### Computed effective electron mass, lattice parameter a and bulk modulus of crystals of space group P-6m2 that contain sulfur

This table holds calculated effective electron mass, lattice parameter a and bulk modulus for 6 crystals of space group P-6m2 that contain sulfur. The calculations used PBE+D3(BJ) and were run in VASP. The mean atomic mass in the table is not a result of the calculations. It follows from the formula of each crystal.

```
crystal  electron mass (mₑ)   a (Å)  bulk modulus (GPa)  mean atomic mass (u)
WMoS4                   0.6  3.1509               64.35                  68.0
WSeS                    0.6  3.2143               61.94                  98.3
Ga2SeS                  0.2  3.6811               33.71                  62.6
GaInS2                  0.2  3.7271               31.67                  62.2
InS                     0.1  3.8799               29.51                  73.4
In2SeS                  0.1  3.9560               28.47                  85.2
```

If I sort the table by rising bulk modulus, the lattice parameter a column comes out sorted in falling order, with no exceptions. In this set, WMoS4 has the highest bulk modulus and In2SeS the lowest bulk modulus, with values of 64.35 GPa and 28.47 GPa. I split the table into the 3 crystals that contain indium and the others. The mean bulk modulus is 29.88 GPa in the first group and 53.33 GPa in the second.